Values of minimum direct gap, density and mean nearest-neighbour distance were calculated for 9 crystals that contain gallium using r2SCAN+rVV10+SOC in the unnamed plane-wave code and are tabulated here. Mean atomic masses are taken from the chemical formulas, not from the calculations.

```
crystal    structure  minimum direct gap (eV)  density (g/cm³)  mean atomic mass (u)  mean nearest-neighbour distance (Å)
KMg2GaS4       I-42m                      3.3             2.61                 35.71                                 2.42
Ga3InS4         P3m1                      1.8             4.15                 56.53                                 2.38
AlGa2N3         Imm2                      3.0             5.25                 34.74                                 1.90
Mg2GaAgS4      I-42m                      2.7             3.37                 44.31                                 2.35
Ga3InSe4        P3m1                      1.1             5.18                 79.98                                 2.50
Mg2GaAuS4      I-42m                      1.9             4.27                 55.44                                 2.35
YSc2Ga2N5       Imm2                      1.4             5.69                 38.83                                 2.17
Ga3InTe4        P3m1                      0.8             5.48                104.30                                 2.62
LiMg2GaS4      I-42m                      3.8             2.48                 31.69                                 2.34
```

Crystals with a higher mean atomic mass tend to have a smaller minimum direct gap, though not without exception. The tendency does not hold for Mg2GaAuS4 and YSc2Ga2N5. Although Mg2GaAuS4 has a higher mean atomic mass (55.44 u against 38.83 u), its minimum direct gap is larger (1.9 eV against 1.4 eV). Splitting the table, the 3 crystals that contain indium give a mean minimum direct gap of 1.2 eV and the others a mean of 2.7 eV. For Ga3InS4 1.8 eV, Ga3InSe4 1.1 eV, Ga3InTe4 0.8 eV, where only one element changes down a group, each step gives a smaller value of minimum direct gap. Across the table, LiMg2GaS4 is at the top end of the minimum direct gap range with 3.8 eV, and Ga3InTe4 is at the bottom end with 0.8 eV.